Density of states near the Fermi level and elastic constant C33 in crystals that contain molybdenum

This table covers 7 crystals that contain molybdenum. For each, it gives the density of states near the Fermi level and elastic constant C33. We calculated them with PBEsol in the unnamed plane-wave code.

| crystal | structure | DOS within 0.2 eV of the Fermi level (states/eV per atom) | C33 (GPa) |
|---|---|---|---|
| V6Mo | R-3 | 1.431 | 277 |
| AlRu3Mo2 | P4/mmm | 0.901 | 332 |
| Pd3Mo | I4/mmm | 0.755 | 343 |
| MoSiAs | P4/nmm | 0.570 | 309 |
| Ta2WMo3 | P4/mmm | 0.473 | 457 |
| MoGeC2 | R3m | 0.370 | 403 |
| Nb2MoCN2 | P-6m2 | 0.309 | 755 |

- The density of states near the Fermi level and the elastic constant C33 tend to move in opposite directions. A higher density of states near the Fermi level usually goes with a lower elastic constant C33.
- An exception is AlRu3Mo2. Its density of states near the Fermi level of 0.901 states/eV per atom is higher than the 0.570 states/eV per atom of MoSiAs. Its elastic constant C33 of 332 GPa is higher than the 309 GPa of MoSiAs.
- The lowest density of states near the Fermi level belongs to Nb2MoCN2 (0.309 states/eV per atom). The highest belongs to V6Mo (1.431 states/eV per atom).